The band gaps of crystals that contain aluminium

The following table lists 15 crystals that contain aluminium together with their band gaps, values that were obtained from PBE0 calculations carried out in VASP 6.6.1. Structural relaxation had been performed earlier with LDA, and the resulting crystal structures were used as they were. The mean atomic mass requires no calculation, since it is fixed by the chemical formula alone.

\begin{tabular}{lrrr}
\hline
crystal & structure & mean atomic mass (u) & band gap (eV) \\
\hline
GaAl3N4 & P3m1 & 26 & 5.6 \\
AlAs & Pa-3 & 51 & 1.8 \\
Al2InBAs4 & Pm & 60 & 1.9 \\
AlGa2In3N6 & P31m & 50 & 2.5 \\
AlIn4As2P3 & Cm & 73 & 2.1 \\
AlCuO2 & R-3m & 31 & 4.4 \\
ScAlGaInO6 & R3 & 35 & 5.8 \\
AlIn3B2N6 & P31m & 40 & 2.8 \\
TaAlO4 & I-4m2 & 45 & 4.5 \\
InAlN2 & P3m1 & 42 & 2.5 \\
Al4Sb2AsP & I-4 & 57 & 2.5 \\
YAlO3 & P3m1 & 33 & 5.5 \\
Al6SbAs3N2 & P3m1 & 45 & 0.0 \\
AlGa2InO6 & R3 & 38 & 5.5 \\
AlInO3 & R3c & 38 & 5.0 \\
\hline
\end{tabular}

Of all the crystals listed, ScAlGaInO6 shows the largest band gap (5.8 eV), while the smallest band gap belongs to Al6SbAs3N2 (0.0 eV). In most cases, a crystal whose mean atomic mass is higher than that of another has the smaller band gap of the two, though some pairs depart from this pattern. Al4Sb2AsP runs against this tendency: its mean atomic mass of 57 u is higher than that of Al6SbAs3N2 (45 u), yet its band gap, 2.5 eV, is larger than the 0.0 eV found for Al6SbAs3N2.